A comparison of defect formation energy, maximum shift of a host atom and maximum gap near the Fermi level for point defects in crystals that contain gallium

For this report, the defect formation energy, maximum shift of a host atom and maximum gap near the Fermi level of 18 point defects in crystals that contain gallium were calculated with PBE using the unnamed code, and the results are collected in the following table.

```
crystal     crystal structure                                                                                                defect  defect formation energy (eV)  max. shift of a host atom (Å)  max. gap near the Fermi level (eV)
Sc2GaN3                  P3m1                                                     Ga-on-Sc antisite (site 2 of 4), cell of 36 atoms                         2.725                           0.10                                2.03
AlGa4In3P8                 Pm                                                            In vacancy (site 1 of 3), cell of 31 atoms                         3.800                           0.33                                0.78
AlGa5As6                   R3                                                            As vacancy (site 4 of 4), cell of 47 atoms                         3.100                           0.44                                0.69
AlGa3P4                  Amm2                                                                     Al interstitial, cell of 33 atoms                         3.112                           2.31                                0.86
Ga6AsP5                    Cm                                                            Ga vacancy (site 6 of 6), cell of 35 atoms                         2.790                           0.52                                0.20
MgGa2O4                  Imma                                                   O vacancy (next to 3 Ga and 1 Mg), cell of 27 atoms                         4.699                           0.26                                1.38
GaInP2                 Pmn2_1  Ga-on-P antisite (next to 3 Ga and 1 In), −2.25% biaxial strain in the (001) plane, cell of 32 atoms                         2.290                           0.23                                0.30
AlGaIn2N4                  Pm                                                                      H interstitial, cell of 33 atoms                         1.433                           0.22                                0.78
Ga3AsP2                  P3m1                                                            Ga vacancy (next to 4 P), cell of 23 atoms                         4.029                           0.12                                0.71
GaIn3N4                 P-43m                                                                     In interstitial, cell of 33 atoms                         5.627                           2.19                                0.35
GaAlP2                  P-4m2                                                                   Ga-on-Al antisite, cell of 32 atoms                         0.402                           0.00                                1.66
Ga3InO6                    Cm                                                     In-on-Ga antisite (site 2 of 3), cell of 30 atoms                         1.383                           0.18                                1.64
Sc2GaInN4                P3m1                                                                   Ga-on-In antisite, cell of 32 atoms                        -1.008                           0.16                                1.42
InGaZnO4                  R3m                           In interstitial, +0.8% biaxial strain in the (0001) plane, cell of 29 atoms                         4.979                           2.61                                0.53
GaAlN2                     Cm                                                     Ga-on-Al antisite (site 3 of 3), cell of 48 atoms                         1.865                           0.06                                2.69
YScGaN3                  P3m1                                                                    Y-on-Ga antisite, cell of 24 atoms                        -2.531                           0.10                                0.51
YGaIn2O6                   R3                                                                    Ga-on-Y antisite, cell of 40 atoms                         4.862                           0.24                                1.69
Ga2AsP                     Cm                                                            As vacancy (site 2 of 2), cell of 31 atoms                         3.213                           0.55                                0.72
```

The maximum shift of a host atom and the defect formation energy appear to be linked, since a larger maximum shift of a host atom generally comes with a higher defect formation energy in this set. An example that breaks the trend is the Al interstitial in AlGa3P4, whose maximum shift of a host atom of 2.31 Å is larger than the 0.24 Å of the Ga-on-Y antisite in YGaIn2O6, but whose defect formation energy of 3.112 eV is lower than the 4.862 eV of the Ga-on-Y antisite in YGaIn2O6. Of all the crystals in the table, the In interstitial in InGaZnO4 has the largest maximum shift of a host atom at 2.61 Å, while the Ga-on-Al antisite in GaAlP2 has the smallest maximum shift of a host atom at 0.00 Å. Only neutral defects are considered, and their energies are relative to the pure elements with which atoms are exchanged.